### Data set: defect formation energy and density of states near the Fermi level of point defects in crystals that contain molybdenum

The data set covers 7 point defects in crystals that contain molybdenum. For each of them the defect formation energy and density of states near the Fermi level were calculated in VASP 6.6.1 with r2SCAN, and the results are listed in the table.

| crystal | crystal structure | defect | defect formation energy (eV) | DOS within 0.4 eV of the Fermi level (states/eV per atom) |
|---|---|---|---|---|
| Nb4WMo5 | P4/mmm | Nb-on-W antisite, cell of 40 atoms | -0.216 | 0.60 |
| W3Mo5N8 | Pm | O interstitial, cell of 33 atoms | 2.858 | 0.37 |
| TaWMo2C4 | P3m1 | Mo vacancy (site 2 of 2), cell of 31 atoms | 5.731 | 0.31 |
| WMo7N8 | Cm | O interstitial, cell of 33 atoms | 1.170 | 0.29 |
| TaNb4Mo5 | P4/mmm | Ta-on-Mo antisite (site 3 of 3), cell of 40 atoms | 0.290 | 0.74 |
| TaMoN2 | P-3m1 | Ta vacancy, cell of 35 atoms | 1.289 | 0.31 |
| WMoC | I-4m2 | C vacancy (next to 4 Mo and 2 W), cell of 29 atoms | 0.734 | 0.43 |

The density of states near the Fermi level is highest for the Ta-on-Mo antisite in TaNb4Mo5, with 0.74 states/eV per atom, and lowest for the O interstitial in WMo7N8, with 0.29 states/eV per atom. A higher density of states near the Fermi level mostly goes together with a lower defect formation energy in this set, with some exceptions. One departure from this trend is the O interstitial in W3Mo5N8: its density of states near the Fermi level of 0.37 states/eV per atom is higher than that of the O interstitial in WMo7N8 (0.29 states/eV per atom), yet its defect formation energy, 2.858 eV, is higher than the 1.170 eV of the O interstitial in WMo7N8. The mean density of states near the Fermi level is 0.32 states/eV per atom among the 3 crystals that contain nitrogen and 0.52 states/eV per atom among the rest.